### Lattice parameter a and bulk modulus of crystals with the rock-salt structure

This table holds calculated lattice parameter a and bulk modulus for 10 crystals with the rock-salt structure. The method was LDA, and the program was Quantum ESPRESSO.

| crystal | a (Å) | bulk modulus (GPa) |
|---|---|---|
| MgSe | 5.393 | 69.43 |
| MgO | 4.164 | 172.91 |
| AgCl | 5.350 | 70.01 |
| MgS | 5.129 | 83.26 |
| PbSe | 6.037 | 59.12 |
| LiBr | 5.310 | 33.52 |
| SrO | 5.066 | 105.02 |
| SnSe | 5.892 | 60.15 |
| AuBr | 5.563 | 79.41 |
| SnTe | 6.236 | 50.72 |

- The lattice parameter a is largest for SnTe and smallest for MgO.
- Lattice parameter a and bulk modulus tend to move in opposite directions in this table.
- An exception is SnSe. Its lattice parameter a, 5.892 Å, is larger than that of LiBr, 5.310 Å, but its bulk modulus, 60.15 GPa, is higher than the 33.52 GPa of LiBr.
- For the 3 crystals that contain magnesium, the lattice parameter a averages 4.895 Å. The remaining crystals average 5.636 Å.
- In the series MgO 4.164 Å, MgS 5.129 Å, MgSe 5.393 Å, one element moves down its group and the lattice parameter a rises each time.